**The defect formation energy and maximum shift of a host atom of point defects in crystals that contain potassium**

What follows is a table of defect formation energy and maximum shift of a host atom for 10 point defects in crystals that contain potassium, all of it calculated with PBE in VASP.

```
crystal,crystal structure,defect,defect formation energy (eV),max. shift of a host atom (Å)
KLaCl4,R-3m,"Cl vacancy (10-fold site), cell of 23 atoms",3.709,0.23
K3Ta2NbO9,P-3m1,"O vacancy (next to 2 Ta), cell of 29 atoms",5.514,0.19
KLaTe2,R-3m,"Te vacancy, cell of 27 atoms",3.892,0.15
KMgBi,P4/nmm,"O interstitial, cell of 25 atoms",-2.506,0.42
KAu4Sn2,I4/mcm,"Sn vacancy, cell of 27 atoms",1.161,0.26
KCl,rock salt,"O interstitial, cell of 33 atoms",1.217,0.59
KCuH3,I4/mcm,"H vacancy (1-fold site), cell of 29 atoms",0.198,0.49
KAuCl4,P2_1/c,"Au interstitial, cell of 25 atoms",0.799,0.40
K2Te,antifluorite,"K vacancy, cell of 23 atoms",2.610,0.14
K4BeAsP,R3m,"P-on-Be antisite, cell of 28 atoms",0.377,0.40
```

The maximum shift of a host atom and the defect formation energy largely move against each other: the larger the one, the lower the other, as a rule. The rule does not hold for the O interstitial in KCl compared with the P-on-Be antisite in K4BeAsP. Its maximum shift of a host atom is larger (0.59 Å versus 0.40 Å), but its defect formation energy is higher (1.217 eV versus 0.377 eV). If I sort the table by maximum shift of a host atom, the O interstitial in KCl comes out on top at 0.59 Å and the K vacancy in K2Te at the bottom at 0.14 Å. These are neutral defects, with energies counted for atoms exchanged with the pure elements.